To get a feel for how such data can be read, we start from a table of 6 crystals that contain iron. Their Fermi velocity, degree of spin polarisation near the Fermi level, density of states near the Fermi level and maximum atomic spin moment were calculated with rSCAN in Quantum ESPRESSO 7.5. It is important to know that the atomic positions and cell shapes came from an earlier relaxation with PBEsol.

| crystal | mean Fermi velocity (×10⁵ m/s) | degree of spin polarisation (%) | DOS within 0.2 eV of the Fermi level (states/eV per atom) | max. spin moment of an atom (μB) |
|---|---|---|---|---|
| FePt (CsCl type) | 3.825 | 73.10 | 1.128 | 3.38 |
| FePd (CsCl type) | 3.672 | 72.71 | 1.078 | 3.43 |
| MnFe3 (P4/mmm) | 2.939 | 0.39 | 0.933 | 2.79 |
| Mn2FeNi (P4/mmm) | 3.813 | 62.67 | 0.583 | 3.43 |
| Fe2PdPt (Pmmm) | 5.035 | 59.74 | 0.579 | 3.33 |
| FeO (rock salt) | 3.560 | 99.44 | 0.548 | 3.54 |

Reading down the column, we find that the degree of spin polarisation near the Fermi level is highest for FeO, at 99.44 %, and lowest for MnFe3, at 0.39 %. As a rule of thumb for this table, a higher degree of spin polarisation near the Fermi level mostly comes with a larger maximum atomic spin moment, even if not every pair of crystals follows it. Not every pair follows the trend, however. FePt has a higher degree of spin polarisation near the Fermi level than Mn2FeNi, with 73.10 % compared with 62.67 %, but its maximum atomic spin moment of 3.38 μB is smaller than the 3.43 μB of Mn2FeNi.